Computed formation energy, Debye temperature and elastic constant C12 of crystals of three elements

Using MACE 0.3.16 at the MACE-MPA-0 level, we obtain the formation energy, Debye temperature and elastic constant C12 of 13 crystals of three elements, listed in the table.

| crystal | structure | formation energy (eV/atom) | elastic Debye temperature (K) | C12 (GPa) |
|---|---|---|---|---|
| In2AsP | F-43m | −0.2334 | 242.00 | 51 |
| Sr3PN | Pm-3m | −0.7951 | 275.61 | 22 |
| La5YO9 | P3m1 | −3.5935 | 279.02 | 120 |
| Na5Au3O4 | I4/mmm | −0.9707 | 283.31 | 26 |
| Al3SbAs2 | I-4m2 | −0.3530 | 313.63 | 31 |
| Co2CuAg | P4mm | 0.1945 | 317.23 | 64 |
| BaEu3O4 | Pm-3m | −2.7650 | 328.43 | 42 |
| PtRhSi | half-Heusler | −0.8107 | 343.78 | 123 |
| MnAl2Ag | P4/mmm | −0.1775 | 367.85 | 60 |
| HfZnO3 | R-3c | −2.8006 | 476.49 | 169 |
| TaV6N7 | R-3 | −1.0286 | 479.92 | 169 |
| TiTaB2 | P4/mmm | −0.5502 | 589.72 | 206 |
| MgBe3O4 | I-42m | −2.7632 | 939.64 | 133 |

The largest value of the elastic constant C12 belongs to TiTaB2 (206 GPa) and the smallest to Sr3PN (22 GPa). Crystals with a higher elastic constant C12 mostly have a higher Debye temperature as well. A comparison of La5YO9 and BaEu3O4 runs against this tendency. La5YO9 has the higher elastic constant C12 of the two (120 GPa against 42 GPa), while its Debye temperature (279.02 K) is lower than that of BaEu3O4 (328.43 K).